Calculations with MACE-MPA-0 in MACE 0.3.16 yield the Poisson's ratio, Debye temperature and Young's modulus of 13 crystals of space group Pm, which the table collects.

```
crystal,Poisson's ratio,elastic Debye temperature (K),Young's modulus (GPa)
Hf2TiNiSi4,0.3334,354.33,144.80
Al4As3P,0.3229,380.63,91.71
Ni4Pt4Si5Ge3,0.3212,343.97,164.94
Zn4TeSe2S,0.3140,246.00,59.55
Zn3HgTe2Se2,0.3115,197.21,50.78
Na10In2Se7S,0.3077,189.59,24.59
ZrSi4Sn3S2O14,0.3070,406.37,96.50
AlGa2As2N,0.3014,323.91,84.83
CoNiIr2Si4,0.2970,422.94,228.65
Mn2Fe2CoNiPt2,0.2914,339.84,174.06
ZnCd2CuGe2O8,0.2839,350.83,94.41
Y3Sc4InN8,0.2098,680.61,308.19
ZnSiH2O4,0.2063,713.91,189.68
```

With 308.19 GPa, Y3Sc4InN8 has the highest Young's modulus of all, while the Young's modulus of Na10In2Se7S, 24.59 GPa, is the lowest in the table. A higher Debye temperature is, for the most part, accompanied by a higher Young's modulus. Al4As3P and Mn2Fe2CoNiPt2 go against this tendency: Al4As3P has the higher Debye temperature of the two (380.63 K against 339.84 K), yet its Young's modulus, 91.71 GPa, is lower than that of Mn2Fe2CoNiPt2, 174.06 GPa. The 3 crystals that contain selenium have a mean Young's modulus of 44.97 GPa, the others one of 157.78 GPa.